Calculations with PBEsol in GPAW were carried out for 17 crystals that contain titanium. The resulting elastic constants C33 are summarized in the table. No calculation is required for the mean atomic mass, which is determined by the formula.

<table>
<tr><th>crystal</th><th>structure</th><th>mean atomic mass (u)</th><th>C33 (GPa)</th></tr>
<tr><td>TiTa2Ru3</td><td>P4/mmm</td><td>118.83</td><td>355.42</td></tr>
<tr><td>TiRu2W</td><td>P4/mmm</td><td>108.46</td><td>375.93</td></tr>
<tr><td>TiTaRu2</td><td>P4/mmm</td><td>107.74</td><td>320.59</td></tr>
<tr><td>Ti3Ta3SiGe2</td><td>P-62m</td><td>95.53</td><td>262.20</td></tr>
<tr><td>TiAlIrRu</td><td>P4mm</td><td>92.03</td><td>423.00</td></tr>
<tr><td>TiTaC</td><td>R3m</td><td>80.28</td><td>312.78</td></tr>
<tr><td>TiMo2</td><td>I4/mmm</td><td>79.92</td><td>341.62</td></tr>
<tr><td>HfTiPb2O6</td><td>P4mm</td><td>73.68</td><td>148.92</td></tr>
<tr><td>TiWSi2Ge2</td><td>P4mm</td><td>72.19</td><td>348.91</td></tr>
<tr><td>TiTaSi2</td><td>R-3m</td><td>71.25</td><td>168.84</td></tr>
<tr><td>TiSnPb2O6</td><td>P4mm</td><td>67.70</td><td>134.29</td></tr>
<tr><td>TiGa</td><td>P4/mmm</td><td>58.80</td><td>196.21</td></tr>
<tr><td>TiCu</td><td>P3m1</td><td>55.71</td><td>203.57</td></tr>
<tr><td>Ba2TiO4</td><td>I4/mmm</td><td>55.22</td><td>185.49</td></tr>
<tr><td>ZrTiN2</td><td>P4/mmm</td><td>41.78</td><td>615.98</td></tr>
<tr><td>ZrTiO4</td><td>R-3m</td><td>33.85</td><td>328.67</td></tr>
<tr><td>TiO2</td><td>P4_2/mnm</td><td>26.62</td><td>497.94</td></tr>
</table>

The highest elastic constant C33 in the table is found for ZrTiN2 (615.98 GPa), and the lowest elastic constant C33 for TiSnPb2O6 (134.29 GPa). No clear relation between mean atomic mass and elastic constant C33 is apparent in this table.